We calculate the defect formation energy and gap between filled and empty levels of 10 point defects in crystals that contain germanium with PBEsol, using ABINIT, and collect the values in the table below.

| crystal | crystal structure | defect | defect formation energy (eV) | gap between filled and empty levels (eV) |
|---|---|---|---|---|
| HfSi4GeN8 | I-4 | Li interstitial, cell of 29 atoms | 2.0 | 0.00 |
| Co4Si3Ge | R3 | Co vacancy (next to 6 Co, 1 Ge and 6 Si), cell of 31 atoms | 1.5 | 0.00 |
| In2SiGeO7 | Cm | Li interstitial, cell of 34 atoms | -0.7 | 0.00 |
| Si5GeN8 | Pm | N vacancy (site 1 of 8), cell of 27 atoms | 5.4 | 0.00 |
| Si2GeN4 | Pm | N vacancy (site 3 of 8), cell of 27 atoms | 5.5 | 0.00 |
| Si5GeSn2 | Pmm2 | Si-on-Ge antisite, cell of 32 atoms | 0.0 | 0.05 |
| SiGeN2O | P2_1 | Si vacancy, cell of 29 atoms | 13.2 | 0.15 |
| Si3Ge | R3m | Si-on-Ge antisite (site 1 of 2), cell of 32 atoms | 0.0 | 0.45 |
| Ge2SiN4 | Cc | Ge-on-Si antisite, cell of 28 atoms | 2.4 | 2.55 |
| Si3GeO8 | C2/m | O vacancy (site 1 of 3), cell of 35 atoms | 5.4 | 3.89 |

Comparing the defect formation energy with the gap between filled and empty levels, we see no consistent pattern in this table. All defects here carry no charge. Their energies assume exchange of atoms with the pure elements.